# Calculated density, volume per atom and formation energy of crystals of space group Pm

The table gives the density, volume per atom and formation energy calculated for 11 crystals of space group Pm. The calculations were performed with VASP 6.6.1 at the LAK level. Unlike the other columns, the mean atomic mass is determined by the composition alone and was not calculated.

| crystal | density (g/cm³) | volume per atom (Å³) | mean atomic mass (u) | formation energy (eV/atom) |
|---|---|---|---|---|
| TiPtSiGe | 8.72 | 16.359 | 85.92 | -0.4772 |
| ZrTi3Si4 | 4.57 | 15.780 | 43.40 | -0.7407 |
| ZrTa3Si4 | 9.67 | 16.029 | 93.30 | -0.4938 |
| ZnGa2SnN4 | 6.12 | 12.871 | 47.45 | -0.3777 |
| ZnIn2SnN4 | 6.44 | 15.146 | 58.72 | -0.1386 |
| ScZnAlSnN4 | 4.88 | 13.278 | 39.01 | -0.8507 |
| ZrTiSiGe | 5.76 | 17.282 | 59.95 | -0.6867 |
| CsSrBr2Cl | 3.41 | 40.459 | 83.16 | -2.4991 |
| TiPt3Si4 | 9.92 | 15.600 | 93.18 | -0.5464 |
| Ti4Nb2C3N3 | 5.95 | 10.596 | 37.94 | -1.1618 |
| Ti4NbRuC3N3 | 6.14 | 10.441 | 38.62 | -0.9700 |

- In most cases, the mean atomic mass is higher where the volume per atom is larger.
- Contrary to this tendency, ZrTiSiGe has a larger volume per atom than TiPt3Si4 (17.282 Å³ against 15.600 Å³), while its mean atomic mass is lower (59.95 u against 93.18 u).
- The volume per atom of ZrTi3Si4 and TiPt3Si4 is almost the same (15.780 Å³ and 15.600 Å³), but their mean atomic mass differs clearly (43.40 u and 93.18 u).

Whether all of these crystals can actually be prepared is not shown by calculations of this type, and some of them exist only as theoretical structures.